Density of states near the Fermi level and work function of films with (110) faces

We ran PBEsol calculations in Quantum ESPRESSO for 8 films with (110) faces. The table shows the resulting density of states near the Fermi level and work function.

| crystal | crystal structure | film | DOS within 0.2 eV of the Fermi level (states/eV per atom) | work function (eV) |
|---|---|---|---|---|
| LiZr4CuPt2(110) | – | 9 Å, Li at the surface | 1.248 | 3.87 |
| BaMnAu2(110) | P4/mmm | 9.7 Å | 0.673 | 2.67 |
| La5Al3Ga2Ge5(110) | – | 8 Å, Ga at the surface | 0.471 | 3.59 |
| AlGaCu(110) | – | 8 Å, Al at the surface | 0.484 | 4.73 |
| RuO2(110) | Pa-3 | 5.1 Å | 0.620 | 4.86 |
| Pd3Sn10Pb2(110) | – | 8 Å, Pb at the surface | 0.449 | 3.97 |
| TaWMo(110) | – | 9 Å, Ta at the surface | 0.751 | 4.81 |
| Zr5Te4(110) | I4/m | 22.8 Å | 0.578 | 3.65 |

The density of states near the Fermi level spans from 0.449 states/eV per atom for Pd3Sn10Pb2(110) to 1.248 states/eV per atom for LiZr4CuPt2(110). In this table, density of states near the Fermi level and work function show no clear relation.